For 9 single layers, the density of states near the Fermi level and maximum atomic spin moment were obtained from LDA calculations carried out with GPAW 26.7.0, and the results are collected in the following table. The atomic positions and cell shapes had been optimized beforehand with rev-vdW-DF2.

| crystal | DOS within 0.2 eV of the Fermi level (states/eV per atom) | max. spin moment of an atom (μB) |
|---|---|---|
| MnFeP2S6 | 0.9 | 3.8 |
| HfVTe4 | 0.6 | 1.3 |
| CrPt3Se8 | 0.5 | 2.5 |
| FeCuI4 | 1.0 | 3.4 |
| VFeBr6 | 1.5 | 3.5 |
| Fe2AsI | 0.6 | 2.2 |
| MnPSe3 | 0.4 | 4.0 |
| FeClO | 1.2 | 3.1 |
| Ga2FeS4 | 0.7 | 3.1 |

The density of states near the Fermi level is highest for VFeBr6, with 1.5 states/eV per atom, and lowest for MnPSe3, with 0.4 states/eV per atom. No clear relation between the maximum atomic spin moment and the density of states near the Fermi level appears in this table. Averaged over the 6 crystals that contain iron, the density of states near the Fermi level is 1.0 states/eV per atom. For the remaining crystals the average is 0.5 states/eV per atom.